### Numerical results for crystals that contain lead: effective electron mass and density

Listed below are 7 crystals that contain lead with their effective electron mass and density, calculated in VASP at the r2SCAN level.

```
crystal,electron mass (mₑ),density (g/cm³)
CaPb2O5 (C2/c),0.2,7.16
Ti4Pb2Cl2O9 (C2/m),3.9,5.35
PbBrCl (P4/nmm),0.5,5.93
BaSrPb2O6 (Pmma),0.4,7.93
HfAg2PbO4 (P-6m2),0.5,8.31
HgPb2TeO6 (Fm-3m),0.3,9.61
CsPbIBr2 (Pmn2_1),0.7,5.03
```

As a tendency, the crystals with the higher densities have the smaller effective electron masses. HfAg2PbO4 and CaPb2O5 depart from this tendency. The density of HfAg2PbO4 is higher (8.31 g/cm³ against 7.16 g/cm³), but its effective electron mass is larger (0.5 mₑ against 0.2 mₑ). In the table, the effective electron mass of Ti4Pb2Cl2O9 (3.9 mₑ) is the largest, and that of CaPb2O5 (0.2 mₑ) the smallest.